Here 9 films that contain aluminium appear with their mean nearest-neighbour distance and surface energy, each computed with PBE using GPAW 26.7.0.

```
crystal	crystal structure	film	mean nearest-neighbour distance (Å)	surface energy (J/m²)
GaAlSb2(010)	Cm	8.2 Å	2.77	0.4
Ba3Al3SiGe2(10-10)	R32	4.4 Å	2.76	0.7
LiAl(110)	Fd-3m	6.7 Å	2.72	0.7
CaAlSi(11-20)	P-6m2	6.3 Å	2.68	1.0
Li2AlPd(110)	F-43m	4.3 Å	2.55	0.8
AlBAs2(11-20)	R3m	5.6 Å	2.16	0.7
Al3BP4(010)	Cm	5.6 Å	2.16	0.8
Al2CS(11-20)	R3m	13.8 Å	2.03	1.1
YAl3N4(010)	Cm	4.9 Å	1.89	1.4
```

Of all entries, YAl3N4(010) reaches the highest surface energy (1.4 J/m²), while GaAlSb2(010) stays at the lowest (0.4 J/m²). The surface energy and the mean nearest-neighbour distance largely move in opposite directions. Compare CaAlSi(11-20) with AlBAs2(11-20): CaAlSi(11-20) has the higher surface energy (1.0 J/m² versus 0.7 J/m²) but the larger mean nearest-neighbour distance (2.68 Å versus 2.16 Å).